# Calculated Fermi velocity and elastic constant C12 for crystals that contain selenium

Here are 6 crystals that contain selenium with their Fermi velocity and elastic constant C12. The values come from PBE calculations run in GPAW 26.7.0.

```
crystal  structure  mean Fermi velocity (×10⁵ m/s)  C12 (GPa)
Ta2SeC       P-6m2                             2.9      133.8
BiSe     rock salt                             9.4       29.9
InSe     rock salt                             8.2       44.7
CdSe     rock salt                             4.1       40.2
ZrSe2     fluorite                             3.3       48.6
WSe3     ReO3 type                             5.6       30.2
```

As a rule, though with exceptions, the Fermi velocity is lower where the elastic constant C12 is higher. Compare InSe and CdSe: InSe has an elastic constant C12 of 44.7 GPa and CdSe one of 40.2 GPa, so InSe has the higher elastic constant C12. Its Fermi velocity is higher, though: 8.2 ×10⁵ m/s for InSe, 4.1 ×10⁵ m/s for CdSe.